PBE calculations performed in SIESTA 5.4.2 provide the band gap, effective hole mass and effective electron mass of the 10 crystals that contain germanium collected here. The crystal structures used here had previously been relaxed with r2SCAN. Of the quantities in the table, the mean atomic mass alone is fixed by the formula and is not a calculated result. The band gaps obtained here with PBE are expected to be smaller than measured ones, as is usual for this method.

\begin{tabular}{lrrrrr}
\hline
crystal & structure & mean atomic mass (u) & band gap (eV) & hole mass (mₑ) & electron mass (mₑ) \\
\hline
MgGeO2 & R-3m & 32.2 & 0.948 & 0.49 & 0.515 \\
ZrHfGe2O6 & P4mm & 51.1 & 1.425 & 0.74 & 0.590 \\
TiGe3O8 & C2/m & 32.8 & 1.617 & 1.44 & 1.270 \\
MgGeN2 & R-3m & 31.2 & 2.418 & 0.68 & 0.393 \\
Si9Ge2Sn & Cm & 43.1 & 0.346 & 0.19 & 0.280 \\
MgGe2SnN4 & Cm & 43.0 & 0.849 & 0.82 & 0.539 \\
Sc2GeTe2Se2 & I-4m2 & 82.2 & 0.423 & 0.27 & 0.478 \\
Mg2TiGeO6 & R3 & 26.5 & 3.249 & 1.54 & 1.380 \\
MgHfCdGeO6 & R3 & 48.4 & 3.056 & 2.12 & 0.327 \\
Si2GeSnO8 & Pm & 31.3 & 2.204 & 1.39 & 0.343 \\
\hline
\end{tabular}

No crystal in the table exceeds the effective hole mass of MgHfCdGeO6 (2.12 mₑ), and none falls below that of Si9Ge2Sn (0.19 mₑ). A larger band gap is, for most entries, accompanied by a larger effective hole mass. One exception concerns MgGeN2 and TiGe3O8. The band gap is larger for MgGeN2 (2.418 eV) than for TiGe3O8 (1.617 eV), whereas the effective hole mass is smaller for MgGeN2 (0.68 mₑ) than for TiGe3O8 (1.44 mₑ). Among the entries, 6 crystals contain oxygen. Their mean effective hole mass is 1.29 mₑ, against 0.49 mₑ for the rest of the table.